The table below covers 11 crystals of three elements and gives the formation energy, volume per atom and density of each. LDA calculations in SIESTA 5.4.2 supply every value.

| crystal | structure | formation energy (eV/atom) | volume per atom (Å³) | density (g/cm³) |
|---|---|---|---|---|
| Si10GeSn | Cm | 0.04 | 21.157 | 3.088 |
| GaSbP2 | P3m1 | 0.08 | 24.645 | 4.269 |
| TiZnBr6 | R-3 | −1.35 | 24.173 | 5.089 |
| Ti3NbSi4 | Pmmm | −0.58 | 14.224 | 5.091 |
| CdSiAs2 | I-42d | −0.09 | 23.392 | 5.153 |
| Zr3Si3N8 | R-3m | −1.54 | 10.802 | 5.161 |
| Ba3SO2 | I4/mmm | −2.63 | 24.476 | 5.383 |
| Y3Sb2P | Immm | −1.38 | 25.635 | 5.843 |
| Cu5AuI6 | P3m1 | −0.27 | 26.921 | 6.559 |
| NbPtSe4 | P2_1/m | −0.58 | 20.663 | 8.088 |
| BaPt2B2 | I4/mmm | −0.40 | 16.816 | 10.845 |

The table's largest volume per atom belongs to Cu5AuI6 (26.921 Å³), its smallest to Zr3Si3N8 (10.802 Å³). In these data, the volume per atom does not follow the formation energy in any clear way. The 4 crystals that contain silicon have a mean volume per atom of 17.394 Å³. The others average 23.333 Å³.